## Iodine-doped crystals: substitution energy and distance to the site's neighbours

The table below lists the substitution energy and distance to the site's neighbours of 8 iodine-doped crystals, all calculated with SevenNet-0 in SevenNet.

| crystal | crystal structure | defect | substitution energy (eV) | mean distance to neighbours (Å) |
|---|---|---|---|---|
| Bi4Te3S3 | – | I-doped, sheet, cell of 20 atoms | -0.6 | 3.251 |
| In2Se3 | – | I-doped, sheet, cell of 30 atoms | -0.3 | 3.182 |
| Bi3SbTe3Se3 | – | I-doped, sheet, cell of 20 atoms | -0.3 | 3.229 |
| Se | P3_121 | I-doped, −1% biaxial strain in the (0001) plane, cell of 27 atoms | 0.0 | 2.871 |
| GeS | – | I-doped, sheet, cell of 32 atoms | 0.1 | 2.989 |
| HfSe2 | – | I-doped, sheet, cell of 36 atoms | 0.3 | 2.992 |
| Al4Te2SeS | – | I-doped, sheet, cell of 32 atoms | 0.3 | 2.940 |
| MgZn4Se4S | R3m | I-doped, cell of 30 atoms | 0.6 | 2.813 |

In the substitution energy column the two ends are I-doped MgZn4Se4S and I-doped Bi4Te3S3: I-doped MgZn4Se4S has the highest substitution energy with 0.6 eV, and I-doped Bi4Te3S3 the lowest substitution energy with -0.6 eV. There is a tendency in the table: a higher substitution energy mostly comes with a smaller distance to the site's neighbours. The tendency does not hold for I-doped HfSe2 and I-doped Se. The substitution energy of I-doped HfSe2 is higher, 0.3 eV compared with 0.0 eV, but its distance to the site's neighbours, 2.992 Å, is larger than that of I-doped Se, 2.871 Å. Averaged over the 3 crystals that contain tellurium, the substitution energy is -0.2 eV. For the remaining crystals the average is 0.1 eV.

Each defect is neutral, and its energy is counted for atoms exchanged with the pure elements.